# Calculated formation energy and mean nearest-neighbour distance of crystals that contain chlorine

The table below lists the formation energy and mean nearest-neighbour distance of 14 crystals that contain chlorine, calculated with PET-OMat-S+D3(BJ) in UPET.

```
crystal                formation energy (eV/atom)  mean nearest-neighbour distance (Å)
Ti2BrN2Cl (R3m)                            -1.611                               2.2258
Cu5AgCl6 (P3m1)                            -0.505                               2.2908
HgCl2 (Pnma)                               -0.856                               2.3179
AlCl3 (R-3)                                -1.826                               2.3288
NiBrCl (R3m)                               -0.751                               2.4396
Ti2Cd2P3Cl3 (C2/m)                         -0.703                               2.4812
SnPbCl6 (R3)                               -1.325                               2.5218
ZnCd2Cl6 (C2/m)                            -1.335                               2.5521
Ca4Cd4AsP3Cl4 (P-6m2)                      -1.115                               2.6430
Rb2ScTlCl6 (Fm-3m)                         -2.106                               2.8135
CsRbScTlCl6 (F-43m)                        -2.138                               2.8206
CsPbBrCl2 (P4/mmm)                         -1.701                               3.0934
K2BrCl (R-3m)                              -2.113                               3.1829
RbCl (CsCl type)                           -2.183                               3.4004
```

At 3.4004 Å, the mean nearest-neighbour distance of RbCl is the largest listed here. The smallest value, 2.2258 Å, is that of Ti2BrN2Cl. As a rule, though with some exceptions, the crystals with the larger mean nearest-neighbour distances have the lower formation energies. Not every pair follows the pattern. For Ti2Cd2P3Cl3 and Ti2BrN2Cl, the mean nearest-neighbour distances are 2.4812 Å and 2.2258 Å, so Ti2Cd2P3Cl3 has the larger mean nearest-neighbour distance, yet the formation energies are -0.703 eV/atom and -1.611 eV/atom, and the formation energy of Ti2Cd2P3Cl3 is the higher one. Ca4Cd4AsP3Cl4 and AlCl3 form a further exception. The mean nearest-neighbour distance of Ca4Cd4AsP3Cl4 is larger (2.6430 Å versus 2.3288 Å), while its formation energy (-1.115 eV/atom) is higher than that of AlCl3 (-1.826 eV/atom). HgCl2 and AlCl3 differ little in mean nearest-neighbour distance (2.3179 Å and 2.3288 Å) but clearly in formation energy (-0.856 eV/atom and -1.826 eV/atom).